**Elastic constant C11, elastic constant C12 and elastic constant C33 of crystals that contain zinc**

The values in this table were calculated, not taken from elsewhere: elastic constant C11, elastic constant C12 and elastic constant C33 for 17 crystals that contain zinc, from SevenNet-0 runs in SevenNet.

```
crystal     structure  C11 (GPa)  C12 (GPa)  C33 (GPa)
ZnCo2Si        P4/mmm        311     212.50      231.7
HfZnO3            R-3        265     149.28      200.2
ZrZnO3            R-3        253     149.26      193.9
Sc2Zn2O5     P6_3/mmc        229     142.98      226.5
Mn2ZnNi        P4/mmm        201     136.73      162.9
ZnCrFeHg         P4mm        145     121.55      131.0
MgZn5O6            R3        187     111.15      200.7
TaMnZnAl9       P-6m2        129      90.11       94.9
ZnFeCo2        P4/mmm        292      66.78      140.4
Rb2ZnSeSO6       R-3m         74      65.91       59.2
ZnInNiSn         P3m1         96      62.56      124.1
TiZnCu2Se4      I-42m         67      52.49       68.6
MgZn5S6            R3        108      52.21      111.1
ZnPb2Te3        P-3m1         45      49.75       64.5
Zn2SeS            R3m        104      46.59      114.1
MgZnTe2        P4/mmm         90      45.93       89.7
ZnSnO2           P3m1         81      34.28       40.0
```

Crystals with a higher elastic constant C33 mostly had a higher elastic constant C11 as well. This did not hold for MgZn5O6 compared with ZnFeCo2. With a higher elastic constant C33 of 200.7 GPa against 140.4 GPa, MgZn5O6 still had a lower elastic constant C11, 187 GPa against 292 GPa. I found a further exception in ZnInNiSn compared with TaMnZnAl9. The elastic constant C33 of ZnInNiSn was higher (124.1 GPa vs. 94.9 GPa), but the elastic constant C11 of ZnInNiSn was lower (96 GPa vs. 129 GPa). ZnCo2Si had the highest elastic constant C33 in the table (231.7 GPa), and ZnSnO2 had the lowest elastic constant C33 (40.0 GPa). For the 3 crystals that contain selenium, the elastic constant C33 averaged 80.6 GPa, compared with 143.7 GPa for the remaining ones.